# Calculated quasiparticle mass enhancement and maximum instantaneous d-shell moment for crystals with the bcc structure

PBEsol+DMFT calculations in w2dynamics supplied the quasiparticle mass enhancement and maximum instantaneous d-shell moment of the 8 crystals with the bcc structure in the following table. Before these calculations, all structures were relaxed with r2SCAN. The calculations assume a paramagnet at 600 K.

| crystal | mass enhancement | max. instantaneous moment of a d shell (μB) |
|---|---|---|
| Ru | 1.46 | 1.65 |
| Rh | 1.41 | 1.34 |
| V | 1.36 | 1.93 |
| Ti | 1.32 | 1.72 |
| Cr | 1.23 | 1.93 |
| Pd | 1.22 | 0.73 |
| Nb | 1.12 | 1.75 |
| Mo | 1.10 | 1.75 |

Similar values of quasiparticle mass enhancement need not imply similar values of maximum instantaneous d-shell moment: Cr and Pd have 1.23 and 1.22, but 1.93 μB and 0.73 μB. Whether the quasiparticle mass enhancement is high or low tells little about the maximum instantaneous d-shell moment of these crystals.